**Reading a table of volume per atom, transverse speed of sound and shear modulus for elemental crystals**

Each row of the table is one of 11 elemental crystals, and the columns give the volume per atom, transverse speed of sound and shear modulus. These values were obtained by calculation with PET-MAD-S 1.6 in UPET.

| crystal | structure | volume per atom (Å³) | transverse speed of sound (km/s) | shear modulus (GPa) |
|---|---|---|---|---|
| Ag | fcc | 17.463 | 1.712 | 30.1 |
| Sn | diamond | 35.625 | 1.858 | 19.1 |
| Sb | Pm-3m | 29.267 | 1.936 | 25.9 |
| S | Pm-3m | 17.065 | 2.067 | 13.3 |
| As | Pm-3m | 19.957 | 2.110 | 27.8 |
| Cu | fcc | 11.462 | 2.193 | 44.2 |
| Re | fcc | 14.736 | 3.027 | 192.3 |
| Al | fcc | 15.930 | 3.334 | 31.3 |
| Ti | P6/mmm | 17.124 | 3.472 | 55.9 |
| Cr | bcc | 11.443 | 4.040 | 123.1 |
| Si | Cmcm | 21.804 | 4.783 | 48.9 |

For shear modulus, the table runs from 13.3 GPa for S up to 192.3 GPa for Re. As a rough rule, crystals with a higher shear modulus also tend to have a higher transverse speed of sound. The trend breaks for Ag and S: Ag has a higher shear modulus (30.1 GPa, against 13.3 GPa for S), but the transverse speed of sound of Ag is lower, at 1.712 km/s against 2.067 km/s.